The table lists the Poisson's ratio and effective electron mass of 14 crystals that contain phosphorus, which we calculate with PBEsol in VASP.

```
crystal        structure  Poisson's ratio  electron mass (mₑ)
BPSO3                 P1           0.1413               1.161
B3PN2               Imm2           0.1467               0.289
LiZnP       half-Heusler           0.1897               0.314
GaBPN               P3m1           0.2101               0.236
Mg3PCl3            Pm-3m           0.2288               0.345
AlGa4As4P          I-4m2           0.2486               0.061
GaB2PN2             P3m1           0.2525               0.421
Al3Ga2AsP4           R3m           0.2631               0.334
Al6PN5              P31m           0.2644               0.289
Al2AsP               R3m           0.2725               0.312
Al3In2P5             R3m           0.2840               0.350
Al2InP2N           I-4m2           0.3041               0.081
Mg2PCl             P-6m2           0.3368               0.285
BaCa2AsP            P4mm           0.3624               0.322
```

No clear tendency connects effective electron mass and Poisson's ratio in the table. For the remaining crystals the mean effective electron mass is 0.269 mₑ, while for the 4 that contain boron it is 0.527 mₑ. A close match in effective electron mass (0.289 mₑ for B3PN2, 0.285 mₑ for Mg2PCl) does not carry over to the Poisson's ratio, which is 0.1467 for B3PN2 and 0.3368 for Mg2PCl.